Calculated density and lattice parameter a for crystals of space group P3m1

None of the numbers in this table were measured. They are the density and lattice parameter a of 9 crystals of space group P3m1, computed with TM in VASP.

```
crystal  density (g/cm³)   a (Å)
In3NiAg             8.78  4.5327
In3NiCu             8.68  4.4258
Ge3C                5.67  3.5670
GaBP2               3.82  3.4790
ScGa5N6             5.51  3.2442
InSiCN              5.60  3.2422
ScAl5N6             3.31  3.1624
GaSiCN              4.79  3.1112
AlSiCN              3.25  3.0857
```

The lattice parameter a and the density are broadly linked, in that crystals with a larger lattice parameter a mostly show a higher density. Compare GaBP2 and InSiCN: the lattice parameter a is larger for GaBP2 (3.4790 Å, against 3.2422 Å), while the density is lower (3.82 g/cm³, against 5.60 g/cm³). Consider AlSiCN 3.25 g/cm³, GaSiCN 4.79 g/cm³, InSiCN 5.60 g/cm³. As one element is replaced by the next heavier member of its group, the density increases each time. The highest density belongs to In3NiAg (8.78 g/cm³), while AlSiCN has the lowest (3.25 g/cm³). On average, the density is 7.69 g/cm³ for the 3 crystals that contain indium and 4.39 g/cm³ for the remaining ones.

It is worth keeping in mind that such calculations cannot tell whether every one of these crystals can be produced. Some of them are known only from theory.